Calculated density, volume per atom and formation energy for crystals that contain lead

Each row of the table is one of 10 crystals that contain lead, and the columns give the density, volume per atom and formation energy. All values come from calculations with revTPSS, run in VASP.

```
crystal              density (g/cm³)  volume per atom (Å³)  formation energy (eV/atom)
ZnPb (WC type)                   9.9                22.780                       0.267
Au2Pb (cubic Laves)             15.8                21.030                      −0.048
HgPb4Te4Se (R3m)                 8.5                31.782                      −0.322
CaPb3 (Cu3Au type)               9.4                29.245                      −0.356
PbTe (rock salt)                 8.1                34.157                      −0.387
CaSnPb2 (P4/mmm)                 8.4                28.191                      −0.405
Pb3Te2S (P-3m1)                  8.0                31.263                      −0.436
Pb6TeSe3S2 (Cm)                  7.9                29.233                      −0.484
PbAs2O6 (P-31m)                  6.5                12.852                      −1.303
BaZr2PbO6 (I4mm)                 7.0                14.808                      −2.939
```

Of all crystals in the table, Au2Pb has the highest density (15.8 g/cm³) and PbAs2O6 the lowest (6.5 g/cm³). The formation energy and the density tend to go together in this table: a higher formation energy usually comes with a higher density. ZnPb and Au2Pb go against this tendency. The formation energy of ZnPb (0.267 eV/atom) is higher than that of Au2Pb (−0.048 eV/atom), yet its density (9.9 g/cm³) is lower than the density of Au2Pb (15.8 g/cm³).